The table below lists 9 crystals of space group P2/m that contain oxygen with their effective hole mass, band gap and formation energy. All values were calculated with PBE in VASP.

| crystal | hole mass (mₑ) | band gap (eV) | formation energy (eV/atom) |
|---|---|---|---|
| HfTi3O8 | 2.342 | 1.9 | -3.14 |
| Mg4HfSnO8 | 2.113 | 3.3 | -2.63 |
| ZrSi2GeO8 | 1.613 | 1.4 | -2.44 |
| Si3GeO8 | 1.293 | 3.5 | -2.34 |
| Sc4Se3O3 | 1.009 | 0.3 | -2.32 |
| ScGaSnO5 | 5.334 | 2.1 | -2.31 |
| Mg3CdO4 | 1.143 | 1.8 | -2.22 |
| VZn4AlO8 | 0.733 | 0.6 | -1.83 |
| Mg2ZnGeO4 | 1.266 | 1.6 | -1.78 |

Si3GeO8 has the largest band gap of all entries (3.5 eV), while Sc4Se3O3 has the smallest (0.3 eV). Crystals with a larger band gap mostly have a larger effective hole mass as well. This does not hold for Si3GeO8 and HfTi3O8. The band gap of Si3GeO8 is larger (3.5 eV against 1.9 eV), but its effective hole mass of 1.293 mₑ is smaller than the 2.342 mₑ of HfTi3O8.